The 16 crystals of space group C2/m considered here were each calculated with LDA, using CP2K 2026.2, and their formation energy and density are collected in the table.

| crystal | formation energy (eV/atom) | density (g/cm³) |
|---|---|---|
| Ga3Tl5 | 0.1337 | 10.5 |
| Si5Sn | 0.0941 | 3.3 |
| CrNiB8 | -0.0452 | 4.5 |
| TiAl3 | -0.1746 | 3.4 |
| Sb2Se3 | -0.1875 | 6.2 |
| Bi2TeSe2 | -0.2909 | 8.0 |
| Al2Ni | -0.2945 | 4.9 |
| AlP2N3 | -0.4760 | 3.1 |
| Co3Ni2Si10 | -0.4988 | 5.2 |
| Bi4SbIO4 | -0.9018 | 9.4 |
| Mg6ZnSnSe8 | -0.9786 | 4.8 |
| ZnCd2O3 | -1.0114 | 7.3 |
| Na3ScIn2S6 | -1.3135 | 3.7 |
| Zr5TiN6 | -2.2314 | 7.3 |
| YSc4N5 | -2.3231 | 4.9 |
| ZrO2 | -3.7012 | 4.8 |

The density ranges from 3.1 g/cm³ for AlP2N3 to 10.5 g/cm³ for Ga3Tl5. No clear relation between density and formation energy is apparent in this table.